### Hydrogen vacancies in crystals that contain hydrogen and their maximum atomic spin moment, maximum shift of a host atom and gap between filled and empty levels

The table lists the maximum atomic spin moment, maximum shift of a host atom and gap between filled and empty levels of 11 hydrogen vacancies in crystals that contain hydrogen. We calculate all values with PBEsol in GPAW.

| crystal | crystal structure | defect | max. spin moment of an atom (μB) | max. shift of a host atom (Å) | gap between filled and empty levels (eV) |
|---|---|---|---|---|---|
| NaH | rock salt | H vacancy, cell of 53 atoms | 0.02 | 0.06 | 1.03 |
| CsKMnH6 | F-43m | H vacancy, cell of 35 atoms | 3.42 | 0.27 | 0.73 |
| LiH | R-3m | H vacancy, −2.4% biaxial strain in the (111) plane, cell of 53 atoms | 0.03 | 0.04 | 0.71 |
| Cs2HF | R-3m | H vacancy, cell of 27 atoms | 0.01 | 0.10 | 0.52 |
| RbH | rock salt | H vacancy, cell of 31 atoms | 0.01 | 0.10 | 0.35 |
| CsCaH3 | cubic perovskite | H vacancy, cell of 39 atoms | 0.03 | 0.04 | 0.23 |
| LiAlH4 | Cmm2 | H vacancy (site 1 of 2), +0.75% biaxial strain in the (110) plane, cell of 47 atoms | 0.12 | 1.44 | 0.22 |
| CsRb3H4 | Pm-3m | H vacancy (next to 2 Cs and 4 Rb), cell of 31 atoms | 0.01 | 0.14 | 0.00 |
| BaLiH3 | cubic perovskite | H vacancy, cell of 39 atoms | 0.02 | 0.06 | 0.00 |
| LiHS | Pmc2_1 | H vacancy (site 1 of 2), cell of 23 atoms | 0.35 | 0.33 | 0.00 |
| Li4PH | C2/c | H vacancy, cell of 23 atoms | 0.03 | 0.08 | 0.00 |

The gap between filled and empty levels does not follow the maximum shift of a host atom in any clear way here.